For 10 crystals that contain copper we calculated density, minimum optical phonon frequency, bulk modulus and Young's modulus with PBEsol, using the unnamed code, and collected the results in the table.

| crystal | structure | density (g/cm³) | min. optical phonon at Γ (cm⁻¹) | bulk modulus (GPa) | Young's modulus (GPa) |
|---|---|---|---|---|---|
| BaCuTe2 | P4/nmm | 6.442 | 29.8 | 40.9 | 43 |
| Tl2CuAuO2 | C2/m | 9.125 | 42.1 | 20.8 | 12 |
| Al3NiCuRh | Amm2 | 6.514 | 111.3 | 151.4 | 153 |
| NiCu7 | Fm-3m | 9.364 | 124.4 | 176.6 | 175 |
| TaCu5 | C2/m | 11.040 | 83.2 | 175.4 | 146 |
| BeCu2SiSeS3 | Cm | 4.149 | 98.7 | 91.8 | 107 |
| Cu2GeSe2S | Cmc2_1 | 5.393 | 50.2 | 74.0 | 81 |
| AlCuAgIr | P3m1 | 11.445 | 63.4 | 170.8 | 186 |
| Ti2AlCuO6 | R3 | 4.831 | 85.7 | 208.6 | 216 |
| Cu4W | I4/m | 11.864 | 135.3 | 201.1 | 108 |

There is a tendency for the bulk modulus to be higher in crystals whose Young's modulus is higher. An exception appears with AlCuAgIr (Young's modulus 186 GPa, bulk modulus 170.8 GPa) and Cu4W (Young's modulus 108 GPa, bulk modulus 201.1 GPa): the crystal with the higher Young's modulus, AlCuAgIr, has the lower bulk modulus.